### Calculated ionisation energy, electron affinity and band gap of films that contain sulfur

Calculations were carried out with GPAW 26.7.0 with local orbitals at the PBE level for 12 films that contain sulfur. The ionisation energy, electron affinity and band gap obtained are listed below.

```
crystal           crystal structure   film  ionisation energy (eV)  electron affinity (eV)  band gap (eV)
SnPb2SeS2(11-20)               P3m1  8.5 Å                    4.27                   3.171           1.10
SnPbTeS(010)                     Cm  4.4 Å                    4.55                   3.245           1.30
GaCuSeS(11-20)                 P3m1  7.9 Å                    4.76                   4.326           0.43
HgS(10-10)                 wurtzite  3.7 Å                    5.40                   4.358           1.04
CdHgSeS(11-20)                  R3m  6.5 Å                    5.60                   4.397           1.20
ScAgS2(11-20)                   R3m  5.6 Å                    5.65                   4.092           1.56
LiGaS2(11-20)                   R3m  5.4 Å                    5.91                   3.622           2.29
TiS2(001)                     Fd-3m  9.8 Å                    5.92                   5.723           0.20
Cd2SeS(11-20)                  P3m1  6.4 Å                    5.97                   4.097           1.87
CdS(110)                zinc blende  8.4 Å                    6.07                   4.382           1.69
AlAgSeS(010)                     Cc  4.2 Å                    6.13                   3.276           2.85
MgCdSeS(11-20)                 P3m1  8.4 Å                    6.13                   3.986           2.14
```

The largest band gap in the table is found for AlAgSeS(010) (2.85 eV), and the smallest for TiS2(001) (0.20 eV). Where the ionisation energy is higher, the band gap is mostly larger too. A departure from this tendency is seen for TiS2(001) and SnPbTeS(010). Although the ionisation energy of TiS2(001) (5.92 eV) is higher than that of SnPbTeS(010) (4.55 eV), its band gap is smaller, at 0.20 eV against 1.30 eV. A further exception is observed for CdS(110) and LiGaS2(11-20): the ionisation energy of CdS(110) is higher (6.07 eV against 5.91 eV), but its band gap is smaller than that of LiGaS2(11-20) (1.69 eV against 2.29 eV). The ionisation energy of CdS(110), 6.07 eV, is close to that of AlAgSeS(010), 6.13 eV. The band gap, however, is 1.69 eV for CdS(110) and 2.85 eV for AlAgSeS(010).